Listed here are band gaps for 11 crystals of space group R3m. The values were obtained from calculations with G0W0@PBE in VASP. The crystal structures had been relaxed beforehand with r2SCAN. No calculation is involved in the mean atomic mass, which is fixed by the formula.

| crystal | mean atomic mass (u) | band gap (eV) |
|---|---|---|
| AlGaIn2P4 | 56.3 | 1.641 |
| SnPbSeS | 109.2 | 0.234 |
| NaNO3 | 17.0 | 6.457 |
| MgHgS2 | 72.3 | 1.501 |
| BeHgS2 | 68.4 | 1.609 |
| NaGeI3 | 95.3 | 1.788 |
| AlInAs2 | 72.9 | 1.271 |
| AlBN2 | 16.5 | 4.646 |
| NaCSN | 20.3 | 6.483 |
| TlGeI3 | 131.5 | 1.439 |
| Al2SbAs | 62.7 | 1.275 |

The band gap is largest for NaCSN and smallest for SnPbSeS, with values of 6.483 eV and 0.234 eV respectively. Where the mean atomic mass is higher, the band gap is usually smaller. One exception is given by NaGeI3 and Al2SbAs, with values of mean atomic mass of 95.3 u and 62.7 u and values of band gap of 1.788 eV and 1.275 eV. Here the crystal with the higher mean atomic mass, NaGeI3, has the larger band gap. The 3 crystals that contain nitrogen have a mean band gap of 5.862 eV, against 1.345 eV for the remaining crystals.